## A table of density of states near the Fermi level, work function and mean nearest-neighbour distance for films with (110) faces

Each of the 14 films with (110) faces in this table has its density of states near the Fermi level, work function and mean nearest-neighbour distance from a PBEsol calculation run in the unnamed code.

```
crystal         crystal structure                     film  DOS within 0.2 eV of the Fermi level (states/eV per atom)  work function (eV)  mean nearest-neighbour distance (Å)
WO2(110)                 P4_2/mnm                    7.0 Å                                                      0.416                 5.4                                 1.94
Zr2AsN(110)                     –   8 Å, As at the surface                                                      0.489                 3.6                                 2.34
Fe3Co5Pt2(110)                  –  10 Å, Pt at the surface                                                      0.914                 5.5                                 2.39
MnFeNiPt(110)                P4mm                    5.7 Å                                                      0.870                 4.8                                 2.47
Al2CoIr(110)                    –   8 Å, Al at the surface                                                      0.621                 5.0                                 2.48
Fe3Sn(110)                  Fm-3m                    8.4 Å                                                      0.918                 4.6                                 2.48
TiTaAlSi3(110)                  –   8 Å, Al at the surface                                                      0.506                 4.3                                 2.53
Ru(110)                       fcc                    8.0 Å                                                      1.201                 4.4                                 2.54
Ta5CoMo4(110)                   –   9 Å, Co at the surface                                                      0.842                 4.7                                 2.64
ThGe2(110)               I4_1/amd                    7.1 Å                                                      0.535                 3.9                                 2.71
Ti(110)                       fcc                   12.9 Å                                                      1.623                 3.4                                 2.79
MgTi(110)               CsCl type                    7.1 Å                                                      1.717                 4.2                                 2.79
LaSe(110)                       –   8 Å, La at the surface                                                      0.637                 2.6                                 2.95
Ac(110)                         –  10 Å, Ac at the surface                                                      1.765                 2.8                                 3.82
```

Where the mean nearest-neighbour distance is larger, the work function is usually smaller. The rule does not hold for every pair. Ta5CoMo4(110) has a larger mean nearest-neighbour distance than Zr2AsN(110) (2.64 Å against 2.34 Å), yet a larger work function (4.7 eV against 3.6 eV). A mean work function of 5.1 eV for the 3 crystals that contain cobalt stands against 4.0 eV for all the others. The largest work function in the table belongs to Fe3Co5Pt2(110), at 5.5 eV, and the smallest work function to LaSe(110), at 2.6 eV.